I computed the band gaps of 7 crystals that contain tungsten at the r2SCAN+rVV10 level with the unnamed plane-wave code, and the table below summarizes the values. Prior to these calculations, the crystal structures were relaxed with PBEsol. Note on the mean atomic mass: it follows from the formula and does not depend on the calculations.

| crystal | structure | band gap (eV) | mean atomic mass (u) |
|---|---|---|---|
| Li2WGeO6 | P4/m | 2.2 | 36.63 |
| Li2TiWO6 | P4/m | 1.9 | 34.16 |
| Na2Cu2WO6 | C2/m | 1.5 | 41.17 |
| Ag6WGeS8 | Pm | 0.9 | 72.51 |
| Li2WPbO6 | P4/m | 0.6 | 50.09 |
| TiTa2CrW2 | C2/m | 0.0 | 138.24 |
| Ta5W5N12 | P321 | 0.0 | 90.55 |

As a rule, though with some exceptions, I find a smaller band gap for crystals whose mean atomic mass is higher. The tendency does not hold for Li2WGeO6 and Li2TiWO6. The mean atomic mass of Li2WGeO6 is higher (36.63 u, against 34.16 u for Li2TiWO6). Its band gap is larger (2.2 eV, against 1.9 eV). Separating the 4 crystals that contain oxygen from the rest gives mean band gaps of 1.6 eV and 0.3 eV, respectively.